This table covers 11 crystals of four elements. For each it gives c-axis phonon-limited resistivity at 300 K, mean nearest-neighbour distance and density of states near the Fermi level, as calculated with r2SCAN using the unnamed plane-wave code.

```
crystal              c-axis phonon-limited resistivity at 300 K (μΩ cm)  mean nearest-neighbour distance (Å)  DOS within 0.2 eV of the Fermi level (states/eV per atom)
Ni2Pt2SiGe (P4mm)                                                 12.59                                 2.34                                                       0.12
KSrNb2O6 (P4/mmm)                                                 13.24                                 2.17                                                       0.18
Al3NiPtIr (P4mm)                                                  13.29                                 2.55                                                       0.29
HfTi2C2N (P-3m1)                                                  17.24                                 2.18                                                       0.22
ZrHf2TaN4 (P3m1)                                                  17.42                                 2.23                                                       0.34
TaWMoN3 (R3)                                                      29.86                                 2.19                                                       0.48
Sc3Al3Ga2Ni (P-62m)                                               31.76                                 2.61                                                       0.28
TaMo2CN2 (P3m1)                                                   42.12                                 2.18                                                       0.32
NbAlWC (P6_3mc)                                                   46.41                                 2.30                                                       0.38
TiAlMoC (P6_3mc)                                                  75.49                                 2.27                                                       0.43
MgTi4InC2 (P-6m2)                                                 88.38                                 2.35                                                       0.53
```

MgTi4InC2 has the highest c-axis phonon-limited resistivity at 300 K in the table, 88.38 μΩ cm. Ni2Pt2SiGe has the lowest c-axis phonon-limited resistivity at 300 K, 12.59 μΩ cm. In general, the higher the density of states near the Fermi level, the higher the c-axis phonon-limited resistivity at 300 K. An exception is ZrHf2TaN4. It has a higher density of states near the Fermi level than Sc3Al3Ga2Ni (0.34 states/eV per atom and 0.28 states/eV per atom), yet a lower c-axis phonon-limited resistivity at 300 K (17.42 μΩ cm and 31.76 μΩ cm). Averaged over the 3 crystals that contain titanium, the c-axis phonon-limited resistivity at 300 K is 60.37 μΩ cm. For the others it is 25.84 μΩ cm.